# Results for point defects in crystals that contain zirconium: distance to the site's neighbours, change in volume per atom and substitution energy

The following table lists 10 point defects in crystals that contain zirconium together with their distance to the site's neighbours, change in volume per atom and substitution energy, values that were obtained from PET-OMat-S calculations carried out in UPET.

| crystal | crystal structure | defect | mean distance to neighbours (Å) | change in volume (%) | substitution energy (eV) |
|---|---|---|---|---|---|
| ZrSO | P2_13 | Cl-doped, cell of 24 atoms | 2.94 | 0.49 | -0.3 |
| ZrV2 | cubic Laves | Cr-doped, cell of 24 atoms | 2.50 | -0.32 | -0.2 |
| ZrTiH2 | Pmmm | Hf-doped, cell of 32 atoms | 2.00 | 1.25 | -0.1 |
| ZrSiC2 | P3m1 | As-doped, cell of 48 atoms | 2.30 | 2.76 | -0.1 |
| ZrOs2 | P6_3/mmc | Sc-doped, cell of 36 atoms | 3.10 | -0.09 | 0.0 |
| ZrTiCN | R3m | B-doped, cell of 32 atoms | 2.28 | 0.67 | 1.0 |
| ZrHf3O8 | P-4m2 | Ti-doped, cell of 48 atoms | 1.89 | -0.65 | 1.5 |
| ZrHfGe2O8 | I-4 | In-doped, cell of 24 atoms | 2.06 | 4.06 | 2.6 |
| Zr2HfTiO8 | C222 | Sb-doped, cell of 36 atoms | 2.03 | -0.26 | 6.9 |
| ZrHfO4 | Cmmm | Bi-doped, cell of 24 atoms | 2.25 | 2.68 | 7.8 |

Of all the crystals listed, In-doped ZrHfGe2O8 shows the largest change in volume per atom (4.06 %), while the smallest change in volume per atom belongs to Ti-doped ZrHf3O8 (-0.65 %). No clear relation between the change in volume per atom and the substitution energy emerges from these results.